## Calculated density of states near the Fermi level and surface energy of films with (100) faces that contain ruthenium

Using PBEsol as implemented in GPAW, we computed the density of states near the Fermi level and surface energy of 11 films with (100) faces that contain ruthenium. The table below summarizes these values.

```
crystal	crystal structure	film	DOS within 0.2 eV of the Fermi level (states/eV per atom)	surface energy (J/m²)
Ir6Ru(100)	C2/m	4.2 Å	1.7	3.58
Rh5Ru(100)	C2/m	11.3 Å	1.3	2.66
Al3NiRu2(100)	Cmmm	4.1 Å	1.0	2.52
Mn2RuGe(100)	Ama2	6.1 Å	1.1	2.37
Sc3RuC4(100)	Immm	8.2 Å	0.6	2.32
NiRuGe2(100)	P2_1	4.7 Å	0.4	1.64
CuAgRu(100)	I4mm	6.6 Å	0.8	1.59
Al3Cu3Ru4(100)	C2/m	21.8 Å	0.8	1.53
Ir2RuSi6(100)	I4/mmm	7.9 Å	0.4	1.46
RuWO4(100)	Cmmm	13.5 Å	0.5	1.40
TiRuO4(100)	Cmmm	6.4 Å	0.7	0.93
```

As a rule, though not without exceptions, a higher surface energy goes along with a higher density of states near the Fermi level in this set. The trend does not hold for NiRuGe2(100) and TiRuO4(100). Although the surface energy of NiRuGe2(100), 1.64 J/m², is higher than that of TiRuO4(100), 0.93 J/m², its density of states near the Fermi level is lower, at 0.4 states/eV per atom against 0.7 states/eV per atom. Sc3RuC4(100) and Al3Cu3Ru4(100) likewise do not follow the pattern: with a surface energy of 2.32 J/m², Sc3RuC4(100) lies above Al3Cu3Ru4(100) at 1.53 J/m², but the density of states near the Fermi level of Sc3RuC4(100), 0.6 states/eV per atom, is lower than the 0.8 states/eV per atom found for Al3Cu3Ru4(100).